# Phonon-limited resistivity at 300 K, density of states near the Fermi level and product of resistivity and mean free path of crystals that contain palladium

For 15 crystals that contain palladium, the phonon-limited resistivity at 300 K, density of states near the Fermi level and product of resistivity and mean free path were calculated with PBEsol in the unnamed code and collected in the table below.

```
crystal	resistivity from phonons at 300 K (μΩ cm)	DOS within 0.2 eV of the Fermi level (states/eV per atom)	resistivity × mean free path (×10⁻¹⁶ Ω m²)
Na2PdH2 (I4/mmm)	18.3	0.09	51.34
NiPdGe (P4/nmm)	11.9	0.16	27.66
ZnPd (P4/mmm)	3.8	0.21	10.99
InCuPd2 (P4/mmm)	6.8	0.22	17.47
In3Pd2 (P-3m1)	9.1	0.29	14.56
Au3Pd (Pmm2)	3.0	0.34	10.00
InAuPd2Sn (P3m1)	17.0	0.39	11.36
In4NiPd (P4/mmm)	5.9	0.42	9.51
SrCuPdGe2 (I-4m2)	24.0	0.47	11.88
SrPd2 (cubic Laves)	23.9	0.49	22.87
Hf2Pd (I4/mmm)	15.8	0.60	12.18
In2Ni3Pd (P-6m2)	50.3	0.86	11.65
AuPd3 (Pmm2)	18.4	1.72	6.59
PdPt2 (I4/mmm)	9.0	1.88	4.04
Pd3Pt (I4/mmm)	11.3	2.03	4.35
```

Where the product of resistivity and mean free path was larger, the density of states near the Fermi level was mostly lower. An example that did not follow was SrPd2 against ZnPd. The product of resistivity and mean free path was 22.87 ×10⁻¹⁶ Ω m² for SrPd2 and 10.99 ×10⁻¹⁶ Ω m² for ZnPd, yet the density of states near the Fermi level of SrPd2 (0.49 states/eV per atom) was higher than that of ZnPd (0.21 states/eV per atom). The highest density of states near the Fermi level in the table belonged to Pd3Pt (2.03 states/eV per atom), the lowest to Na2PdH2 (0.09 states/eV per atom).